Density and mean nearest-neighbour distance of crystals of four elements

The following table covers 15 crystals of four elements and gives their density and mean nearest-neighbour distance as calculated with rigid-ion Morse in LAMMPS. The mean atomic mass does not come from the calculations. It follows directly from the formula.

```
crystal,structure,density (g/cm³),mean atomic mass (u),mean nearest-neighbour distance (Å)
Mg4SiGeO8,I-4,3.2,23,1.7525
CaSiSnO5,C2/c,4.4,33,1.7820
Zn2SiSnO6,R-3,6.0,37,1.8456
Zn4SiGe3O12,R3,6.3,35,1.8642
ZrSiGe2O8,Immm,5.5,33,1.8692
Ba2ZnGe2O7,P-42_1m,4.9,50,1.8917
MgTiSnO5,Cmc2_1,4.6,34,1.9326
Ba2Zr2Ge3O12,R-3,6.0,46,1.9590
Mg2Zr3TiO10,Cm,4.1,33,1.9955
Ca2TiSiO6,Fm-3m,4.0,25,1.9969
Zr2TiSnO8,C222,5.0,40,2.0088
SrZnSn2O6,P4/mmm,6.1,49,2.1798
Ba2CaSn3O9,Cmmm,6.6,54,2.2052
Ba3Zr2TiO9,P-3m1,6.2,52,2.2099
Ba2SrZr3O9,P4/mmm,5.9,52,2.2613
```

The mean nearest-neighbour distance ranges from 1.7525 Å for Mg4SiGeO8 up to 2.2613 Å for Ba2SrZr3O9. A higher mean atomic mass usually goes with a larger mean nearest-neighbour distance in this set. Compare Zn2SiSnO6 and Ca2TiSiO6. The mean atomic mass of Zn2SiSnO6 is higher, 37 u against 25 u, yet its mean nearest-neighbour distance of 1.8456 Å is smaller than the 1.9969 Å of Ca2TiSiO6.